### Calculated band gap and effective electron mass for crystals that contain tin

The band gap and effective electron mass shown for the following 15 crystals that contain tin were obtained by calculation, with MS2 as the method and GPAW as the code. The structures used here come from an earlier relaxation with r2SCAN.

```
crystal                    band gap (eV)  electron mass (mₑ)
Cs2GeSnCl6 (Pm)                    3.673                2.16
SiGe2SnO8 (C2/m)                   2.076                0.25
HfSnO4 (P-4m2)                     2.243                0.29
Si2GeSnO8 (C2)                     3.896                0.59
SrSnO3 (cubic perovskite)          1.816                0.21
K2GeSnCl6 (Pm)                     3.230                1.74
BaSrHfSnO6 (F-43m)                 4.493                0.35
Cs2SnBr3Cl3 (R3m)                  2.408                0.51
CaSnO3 (cubic perovskite)          2.192                0.23
CsSnI2Cl (P4/mmm)                  0.316                0.07
Cs2SnI4BrCl (I4mm)                 0.882                0.36
Si2GeSnO8 (Imm2)                   3.146                0.30
Mg2GeSnO6 (Cc)                     2.475                0.36
Tl2GeSnCl6 (Pm)                    3.087                1.09
SnSiO4 (P321)                      2.707                0.51
```

The effective electron mass is largest for Cs2GeSnCl6 and smallest for CsSnI2Cl, with values of 2.16 mₑ and 0.07 mₑ. On the whole, the band gap and the effective electron mass rise together: a larger band gap mostly goes with a larger effective electron mass. Compare BaSrHfSnO6 with Tl2GeSnCl6: the band gap is 4.493 eV for BaSrHfSnO6 and 3.087 eV for Tl2GeSnCl6, so BaSrHfSnO6 has the larger band gap. Its effective electron mass, however, is smaller, 0.35 mₑ against 1.09 mₑ. The 6 crystals that contain chlorine have a mean effective electron mass of 0.99 mₑ, while the others have a mean of 0.34 mₑ.